Using r2SCAN in VASP 6.6.1, we obtain the Fermi velocity and mean nearest-neighbour distance of 10 crystals of space group P-3m1. The table below lists the results.

```
crystal	mean Fermi velocity (×10⁵ m/s)	mean nearest-neighbour distance (Å)
NiRu2	3.75	2.60
GaAuS2	3.49	2.56
CoAgSn2	5.79	2.62
PdPt	3.02	2.74
ZrHfN2	4.21	2.27
Ti2CN	4.07	2.14
Cd2NF	2.08	2.39
GaAuTe2	7.35	2.91
GaAuSe2	5.30	2.70
TiTa	3.04	2.88
```

In this table, the Fermi velocity does not follow the mean nearest-neighbour distance in any clear way. GaAuTe2 has the highest Fermi velocity in the table, 7.35 ×10⁵ m/s, and Cd2NF has the lowest, 2.08 ×10⁵ m/s.